Table of maximum gap near the Fermi level and distance to the site's neighbours for point defects in crystals that contain silicon

For 12 point defects in crystals that contain silicon, the maximum gap near the Fermi level and distance to the site's neighbours listed here were obtained from calculations with SCAN, carried out in VASP.

| crystal | crystal structure | defect | max. gap near the Fermi level (eV) | mean distance to neighbours (Å) |
|---|---|---|---|---|
| SiSnC2 | P3m1 | 25% Ga | 0.993 | 2.052 |
| Si5Ge | Imm2 | 20% As | 0.822 | 2.413 |
| Mg2Si | antifluorite | P-doped, cell of 24 atoms | 0.224 | 2.772 |
| Si5Sn | P3m1 | 5% Ga | 0.232 | 2.412 |
| SiSn | R3m | 4.76% Al | 0.216 | 2.634 |
| SiGe | R3m | Bi-doped, cell of 42 atoms | 0.383 | 2.680 |
| SiGe2SnO8 | Imm2 | 16.7% B | 1.311 | 1.902 |
| SiC | P3m1 | 5% B | 1.426 | 1.944 |
| Si3N4 | Fd-3m | 16.7% Fe | 1.149 | 1.928 |
| Ti2Si3C5 | R3m | 6.67% N | 0.954 | 1.944 |
| RuSi | P2_13 | 25% Fe | 0.293 | 2.632 |
| SnSiO4 | Cmmm | 12.5% N | 1.815 | 2.060 |

Crystals with a larger maximum gap near the Fermi level tend, on the whole, to have a smaller distance to the site's neighbours. Compare SnSiO4 with 12.5% N and Si3N4 with 16.7% Fe: the maximum gap near the Fermi level is larger for SnSiO4 with 12.5% N (1.815 eV against 1.149 eV), whereas the distance to the site's neighbours of SnSiO4 with 12.5% N is larger (2.060 Å against 1.928 Å). This does not follow the tendency. The same irregularity appears in the comparison of Bi-doped SiGe with Si5Sn with 5% Ga. Here the maximum gap near the Fermi level of Bi-doped SiGe (0.383 eV) is larger than that of Si5Sn with 5% Ga (0.232 eV), and yet the distance to the site's neighbours of Bi-doped SiGe is larger, 2.680 Å against 2.412 Å. The distance to the site's neighbours ranges from 1.902 Å for SiGe2SnO8 with 16.7% B to 2.772 Å for P-doped Mg2Si. The mean distance to the site's neighbours is 1.980 Å for the 3 crystals that contain carbon, as against 2.381 Å for the rest of the table.